Computed gap between filled and empty levels and defect formation energy for a set of oxygen vacancies

We begin with a table of 7 oxygen vacancies and their gap between filled and empty levels and defect formation energy. The values come from calculations with PBEsol, carried out in Quantum ESPRESSO.

```
crystal,crystal structure,defect,gap between filled and empty levels (eV),defect formation energy (eV)
AlGaO3,Cm,"O vacancy (site 5 of 6), cell of 29 atoms",2.753,4.84
SiGe3N4O2,P1,"O vacancy (next to 2 Ge), cell of 29 atoms",2.876,3.28
MgZnO2,P3m1,"O vacancy (next to 3 Mg and 1 Zn), cell of 35 atoms",1.680,5.34
ScGaCu2O4,P-3m1,"O vacancy (next to 1 Cu), cell of 31 atoms",0.783,5.56
ScInCu2O4,P-3m1,"O vacancy (site 1 of 2), cell of 31 atoms",1.415,3.99
Al2Cd3SnO8,Cm,"O vacancy (site 8 of 8), cell of 27 atoms",1.211,2.06
AlGa2InO6,R3,"O vacancy (site 1 of 2), cell of 39 atoms",2.067,4.19
```

No clear connection between the gap between filled and empty levels and the defect formation energy can be seen among the crystals listed.